**A table of crystals of space group Imm2 with their volume per atom and density**

The table covers 19 crystals of space group Imm2. Its columns give the volume per atom and density, computed with PBEsol in GPAW. Unlike the other values, the mean atomic mass is simply worked out from the formula.

| crystal | mean atomic mass (u) | volume per atom (Å³) | density (g/cm³) |
|---|---|---|---|
| MoSi2C3 | 31.4 | 11.2 | 4.7 |
| Na3LiZn2S4 | 33.5 | 19.4 | 2.9 |
| TiCrSi2 | 39.0 | 13.2 | 4.9 |
| Co3NiRuSi10 | 41.2 | 13.1 | 5.2 |
| TaV3B4 | 47.1 | 9.5 | 8.2 |
| Ge3C2 | 48.4 | 13.7 | 5.9 |
| Si3Sn | 50.7 | 23.2 | 3.6 |
| Si3Sn2C | 55.6 | 20.4 | 4.5 |
| AlGa3InAs5 | 72.6 | 24.0 | 5.0 |
| WMoN2 | 77.0 | 10.0 | 12.8 |
| Cs3KAg4O4 | 77.8 | 25.3 | 5.1 |
| Al2InSb2As | 81.2 | 28.6 | 4.7 |
| W5Si9Ge | 83.0 | 13.6 | 10.2 |
| In3SbAsP | 95.4 | 29.0 | 5.5 |
| In3SbAs2 | 102.7 | 30.1 | 5.7 |
| Ga2InSb3 | 103.3 | 30.4 | 5.6 |
| In3Sb2As | 110.5 | 32.1 | 5.7 |
| Sn2Pb3Te3Se2 | 140.0 | 30.3 | 7.7 |
| Pt3Ru | 171.6 | 14.7 | 19.4 |

Compare the volume per atom with the mean atomic mass. In most cases the crystal whose volume per atom is larger also has the higher mean atomic mass. Compare Na3LiZn2S4 and WMoN2. Na3LiZn2S4 has the larger volume per atom, 19.4 Å³ against 10.0 Å³. But its mean atomic mass, 33.5 u, is lower than the 77.0 u of WMoN2. The largest volume per atom belongs to In3Sb2As, with 32.1 Å³. The smallest volume per atom belongs to TaV3B4, with 9.5 Å³.